The degree of spin polarisation near the Fermi level and maximum atomic spin moment shown below were computed for 15 crystals of space group P4/mmm using r2SCAN in Quantum ESPRESSO. All calculations start from crystal structures that were first relaxed with PBE.

```
crystal    degree of spin polarisation (%)  max. spin moment of an atom (μB)
NiPd                                 82.39                             0.923
Cu6PdRuN2                            72.17                             1.734
NbCo2Ni                              55.37                             1.854
K2FeCuH6                             68.99                             2.080
CoNi2Pd                              63.01                             2.169
K2FeAuH6                             67.49                             2.228
FeNi                                 58.32                             3.103
Fe6CoPt                              33.43                             3.146
MnAl                                 38.58                             3.215
Fe2CoNi                              69.92                             3.260
Fe2CoPd                              41.15                             3.273
Mn6PdRuN2                            19.74                             3.361
MnFeNi2                              48.53                             3.681
MnNi2Mo                              17.37                             3.849
MnFePd2                              58.23                             4.154
```

A larger maximum atomic spin moment generally goes along with a lower degree of spin polarisation near the Fermi level in this set. An example of an exception is provided by Fe2CoNi and NbCo2Ni. The maximum atomic spin moment is larger for Fe2CoNi (3.260 μB) than for NbCo2Ni (1.854 μB), but the degree of spin polarisation near the Fermi level is higher for Fe2CoNi, at 69.92 % against 55.37 %. Although the maximum atomic spin moment of Fe2CoNi (3.260 μB) is close to that of Fe2CoPd (3.273 μB), the degree of spin polarisation near the Fermi level is quite different: 69.92 % for Fe2CoNi against 41.15 % for Fe2CoPd. The mean maximum atomic spin moment is 3.652 μB among the 5 crystals that contain manganese and 2.377 μB among the remaining ones.